We calculated the change in volume per atom and maximum atomic spin moment for 12 point defects in crystals that contain boron and collected the results in the table below. The method was PBEsol, and the program was Quantum ESPRESSO 7.5.

\begin{tabular}{lrrrr}
\hline
crystal & crystal structure & defect & change in volume (\%) & max. spin moment of an atom (μB) \\
\hline
RhBO3 & R-3c & Ru-doped, cell of 40 atoms & 0.165 & 0.54 \\
Mn2AlB2 & Cmmm & 25\% C & -0.101 & 0.78 \\
Fe2B & I4/mcm & 25\% Mn & -0.270 & 1.75 \\
Fe2Ni2B3 & C2/c & 16.7\% P & 4.800 & 1.34 \\
BN & wurtzite & Hg-doped, cell of 36 atoms & 7.977 & 0.12 \\
LaB2ClO4 & P-1 & Co-doped, cell of 32 atoms & 3.063 & 2.50 \\
Co2B & I4/mcm & 25\% Pd & 10.172 & 1.08 \\
Al3B4N7 & R3m & 4.76\% C & 0.630 & 0.23 \\
AlBN2 & Pmc2\_1 & 12.5\% Hg & 2.944 & 0.16 \\
FeBO3 & R-3c & 25\% Si & 4.265 & 3.77 \\
LaSc3B4O12 & R32 & 12.5\% Ge & 1.927 & 0.09 \\
KBe2BO3F2 & R32 & N-doped, cell of 36 atoms & 0.561 & 0.40 \\
\hline
\end{tabular}

Sorting the crystals by change in volume per atom did not put the maximum atomic spin moment in any clear order. Looking down the change in volume per atom column, we found the largest value for Co2B with 25% Pd (10.172 %) and the smallest for Fe2B with 25% Mn (−0.270 %).